Using the unnamed code with PBEsol, we obtained the work function and mean nearest-neighbour distance of 11 single layers that contain sulfur, listed below.

| crystal | work function (eV) | mean nearest-neighbour distance (Å) |
|---|---|---|
| Zr2Hf2Te4Se3S | 4.98 | 2.6792 |
| HfNbTe2SeS | 4.76 | 2.6232 |
| ZrSnSe2S2 | 6.16 | 2.6049 |
| Nb3SnS8 | 5.46 | 2.4736 |
| Ta3NbS8 | 6.02 | 2.4564 |
| VCr2Te4S2 | 4.73 | 2.4079 |
| Ti3SeS5 | 5.66 | 2.4036 |
| TiS2 | 5.75 | 2.4023 |
| ReWS4 | 4.39 | 2.3816 |
| TiVPbS6 | 6.01 | 2.3527 |
| TiPS3 | 4.26 | 2.1442 |

The mean nearest-neighbour distance is largest for Zr2Hf2Te4Se3S (2.6792 Å) and smallest for TiPS3 (2.1442 Å). The mean nearest-neighbour distance does not follow the work function in any obvious way here.